## Mean nearest-neighbour distances of crystals of three elements

Take 8 crystals of three elements. Their mean nearest-neighbour distances, as listed below, were obtained from LDA calculations in SIESTA. Keep in mind that the mean atomic mass is not computed. It is fixed by the formula.

| crystal | structure | mean nearest-neighbour distance (Å) | mean atomic mass (u) |
|---|---|---|---|
| InAuO | P4/mmm | 2.3223 | 109 |
| InBi3S6 | R3m | 2.7254 | 93 |
| NiSn3P4 | I-42m | 2.2991 | 67 |
| Ga3SbN2 | I-4m2 | 2.1208 | 60 |
| Ge2SnC3 | P3m1 | 1.8886 | 50 |
| SrCuO2 | P4/mmm | 2.0910 | 46 |
| TaNb3O10 | Cm | 1.9155 | 44 |
| TiSiO4 | P-6m2 | 1.6596 | 23 |

Now compare the mean atomic mass with the mean nearest-neighbour distance. Crystals whose mean atomic mass is higher mostly have a larger mean nearest-neighbour distance too. This is a tendency, not a strict rule. InAuO and InBi3S6 break the pattern. The mean atomic mass of InAuO is higher: 109 u against 93 u. But its mean nearest-neighbour distance is smaller: 2.3223 Å against 2.7254 Å. In the table, InBi3S6 has the largest mean nearest-neighbour distance. That value is 2.7254 Å. At the other end sits TiSiO4, with 1.6596 Å.